**Values of elastic constant C11, longitudinal speed of sound and elastic constant C12 for crystals that contain phosphorus**

Below are 14 crystals that contain phosphorus with their elastic constant C11, longitudinal speed of sound and elastic constant C12. The values come from calculations with PET-OMAD-S, run in UPET.

\begin{tabular}{lrrrr}
\hline
crystal & structure & C11 (GPa) & longitudinal speed of sound (km/s) & C12 (GPa) \\
\hline
LaScP & I4/mmm & 168.55 & 4.920 & -4.2 \\
KSnP & P6\_3mc & 56.25 & 3.821 & 20.5 \\
Al2In3P5 & I-4m2 & 126.07 & 5.468 & 34.1 \\
AlIn2SbP2 & I-4m2 & 95.69 & 4.395 & 37.6 \\
In8SbAs4P3 & R3m & 96.50 & 4.112 & 38.2 \\
HfP & rock salt & 366.44 & 4.908 & 47.5 \\
In8As4PN3 & R3m & 103.30 & 4.153 & 48.6 \\
In3AsPN & P3m1 & 108.75 & 4.375 & 49.6 \\
InBP2 & P3m1 & 125.93 & 5.806 & 50.9 \\
In2PN & R3m & 134.19 & 4.829 & 55.0 \\
BaCaPd4P4 & I4/mmm & 175.23 & 4.940 & 77.3 \\
BP & wurtzite & 359.83 & 10.734 & 80.8 \\
Al4AsPN2 & P-42m & 189.63 & 7.848 & 84.6 \\
InB3P4 & P-43m & 202.34 & 7.553 & 86.9 \\
\hline
\end{tabular}

The longitudinal speed of sound ranges from 3.821 km/s for KSnP to 10.734 km/s for BP. In general, the higher the elastic constant C11, the higher the longitudinal speed of sound. This does not hold for HfP and InBP2. HfP has the higher elastic constant C11 of the two, 366.44 GPa against 125.93 GPa. Its longitudinal speed of sound of 4.908 km/s is lower than the 5.806 km/s of InBP2. LaScP and Al2In3P5 break the tendency too. LaScP has the higher elastic constant C11, 168.55 GPa against 126.07 GPa. Yet its longitudinal speed of sound is lower: 4.920 km/s against 5.468 km/s.